# Results for crystals of two elements, densities of states near the Fermi level

For 16 crystals of two elements, I calculated densities of states near the Fermi level with revPBE in FLEUR, and the table collects them. The crystal structures had been relaxed with PBEsol before these calculations. Mean atomic mass in the table comes from the formula, not from the calculations.

\begin{tabular}{lrrr}
\hline
crystal & structure & mean atomic mass (u) & DOS within 0.2 eV of the Fermi level (states/eV per atom) \\
\hline
Ni4W & I4/m & 83.7 & 0.906 \\
RuO2 & rutile & 44.4 & 0.560 \\
SiSn & NiAs type & 73.4 & 0.518 \\
MgAl & R-3m & 25.6 & 0.416 \\
TiH2 & I4/mmm & 16.6 & 0.373 \\
AgSn & P4/mmm & 113.3 & 0.367 \\
In2Ag & I4/mmm & 112.5 & 0.366 \\
Al6Ag & R-3 & 38.5 & 0.358 \\
GaP & NiAs type & 50.3 & 0.357 \\
TaTe2 & C2/m & 145.4 & 0.356 \\
CuSe & P4\_2/mmc & 71.3 & 0.344 \\
MgHg3 & Cu3Au type & 156.5 & 0.342 \\
ZrN & NiAs type & 52.6 & 0.336 \\
HfN & zinc blende & 96.2 & 0.312 \\
Al3Ru2 & I4/mmm & 56.6 & 0.253 \\
ReB2 & P6\_3/mmc & 69.3 & 0.213 \\
\hline
\end{tabular}

The highest density of states near the Fermi level in the table belongs to Ni4W at 0.906 states/eV per atom, and the lowest to ReB2 at 0.213 states/eV per atom. No clear trend links density of states near the Fermi level to mean atomic mass in this set. Similar density of states near the Fermi level doesn't guarantee similar mean atomic mass. For TiH2 and AgSn, the density of states near the Fermi level is 0.373 states/eV per atom and 0.367 states/eV per atom, while the mean atomic mass is 16.6 u and 113.3 u.